Tabulated density of states near the Fermi level and work function of films with (10-11) faces

Listed below are 9 films with (10-11) faces together with their density of states near the Fermi level and work function. These values were obtained from HSE06 calculations in the unnamed plane-wave code. Structural relaxation was carried out in advance with r2SCAN, not with the method used for the values reported here.

| crystal | crystal structure | film | DOS within 0.2 eV of the Fermi level (states/eV per atom) | work function (eV) |
|---|---|---|---|---|
| Ti(10-11) | P6/mmm | 6.8 Å | 0.982 | 4.10 |
| Pt3Ru2(10-11) | R-3m | 4.7 Å | 0.980 | 5.26 |
| Ta6V7(10-11) | R-3m | 8.5 Å | 0.723 | 4.03 |
| Ta6Al7(10-11) | R-3m | 4.4 Å | 0.508 | 4.17 |
| ZrO(10-11) | P-62m | 5.2 Å | 0.399 | 3.08 |
| FeSn(10-11) | P6/mmm | 5.2 Å | 0.345 | 4.60 |
| Zr3O2(10-11) | R-3c | 13.8 Å | 0.337 | 2.81 |
| Ag(10-11) | P6_3/mmc | 11.4 Å | 0.258 | 4.22 |
| ZrB2(10-11) | P6/mmm | 12.9 Å | 0.159 | 4.13 |

From these data, no systematic connection between work function and density of states near the Fermi level can be identified.